A table of band gap, lattice parameter a and formation energy for crystals of space group F-43m that contain aluminium

Here we have 8 crystals of space group F-43m that contain aluminium, and for each one the table lists the band gap, lattice parameter a and formation energy, all calculated with SCAN in VASP.

```
crystal	band gap (eV)	a (Å)	formation energy (eV/atom)
KAl2Ga	0.0	7.04	0.30
HfTaAl4	0.0	7.28	-0.33
HfTiAl4	0.0	7.32	-0.41
ZrHfAl4	0.0	7.45	-0.53
LaTiAlGeO6	2.8	7.62	-2.98
LaTiAlSnO6	2.3	7.69	-3.07
LaTiAlPbO6	3.0	7.70	-3.15
BaLaTiAlO6	3.2	7.78	-3.56
```

As a rough rule in this table, a larger band gap goes along with a larger lattice parameter a, with some exceptions. Not every pair fits. With 2.8 eV, LaTiAlGeO6 has a larger band gap than LaTiAlSnO6 (2.3 eV), and still its lattice parameter a of 7.62 Å is smaller than that of LaTiAlSnO6, 7.69 Å. On average, the 4 crystals that contain lanthanum come to a band gap of 2.8 eV, while the remaining crystals average 0.0 eV.

Some of these crystals exist only on paper, and calculations of this kind cannot tell whether all of them can be made.